# Calculated density and volume per atom for crystals that contain phosphorus

For 12 crystals that contain phosphorus, density and volume per atom were computed with HSE06, using VASP 6.6.1, and are collected below. The column for mean atomic mass is fixed by each formula and was not calculated.

<table>
<tr><th>crystal</th><th>structure</th><th>density (g/cm³)</th><th>volume per atom (Å³)</th><th>mean atomic mass (u)</th></tr>
<tr><td>Na4P3C4N</td><td>Amm2</td><td>1.54</td><td>22.2</td><td>20.6</td></tr>
<tr><td>PNO</td><td>Cc</td><td>2.64</td><td>12.8</td><td>20.3</td></tr>
<tr><td>Al2PN</td><td>Cm</td><td>2.81</td><td>14.6</td><td>24.7</td></tr>
<tr><td>TiP</td><td>rock salt</td><td>4.34</td><td>15.1</td><td>39.4</td></tr>
<tr><td>CdSiAsP</td><td>Cc</td><td>4.54</td><td>22.5</td><td>61.6</td></tr>
<tr><td>Ga4SbP3</td><td>P6_3mc</td><td>4.61</td><td>22.2</td><td>61.7</td></tr>
<tr><td>CdSnP2</td><td>I-42d</td><td>4.78</td><td>25.5</td><td>73.3</td></tr>
<tr><td>Ga2PN</td><td>Cm</td><td>4.99</td><td>15.3</td><td>46.1</td></tr>
<tr><td>GaP</td><td>rock salt</td><td>5.01</td><td>16.7</td><td>50.3</td></tr>
<tr><td>In7As3P4</td><td>R3m</td><td>5.10</td><td>26.8</td><td>82.3</td></tr>
<tr><td>Ga3CuP2Te2</td><td>P-4m2</td><td>5.17</td><td>23.7</td><td>73.7</td></tr>
<tr><td>CdPbP2</td><td>I-42d</td><td>5.91</td><td>26.8</td><td>95.4</td></tr>
</table>

Set side by side, mean atomic mass and volume per atom mostly move in the same direction, a higher mean atomic mass going with a larger volume per atom. Compared with Na4P3C4N, Ga2PN has a higher mean atomic mass, 46.1 u against 20.6 u, and nevertheless a smaller volume per atom, 15.3 Å³ against 22.2 Å³. Mean volume per atom: 16.2 Å³ for the 4 crystals that contain nitrogen, 22.4 Å³ for all others.